Films with (10-10) faces that contain silicon: band gap and electron affinity

The table lists the band gap and electron affinity of 7 films with (10-10) faces that contain silicon, calculated with PBE in VASP.

\begin{tabular}{lrrrr}
\hline
crystal & crystal structure & film & band gap (eV) & electron affinity (eV) \\
\hline
Si5PbC6(10-10) & P31m & 14.4 Å & 1.56 & 4.310 \\
SiO2(10-10) & P3\_121 & 7.2 Å & 2.00 & 5.463 \\
SiC(10-10) & wurtzite & 13.4 Å, H-capped & 2.64 & 2.294 \\
Zn3Si2GeN6(10-10) & P31m & 9.4 Å & 0.70 & 4.432 \\
HfSiC2(10-10) & P6\_3mc & 8.8 Å & 0.52 & 3.996 \\
Si3Sn(10-10) & P-3m1 & 7.0 Å, H-capped & 0.56 & 3.835 \\
Si(10-10) & P6\_3/mmc & 13.3 Å, H-capped & 0.71 & 3.816 \\
\hline
\end{tabular}

The electron affinity and the band gap show no clear relation in this table. The 3 crystals that contain carbon have a mean electron affinity of 3.533 eV, the others one of 4.386 eV. The electron affinity is largest for SiO2(10-10) and smallest for SiC(10-10), at 5.463 eV and 2.294 eV.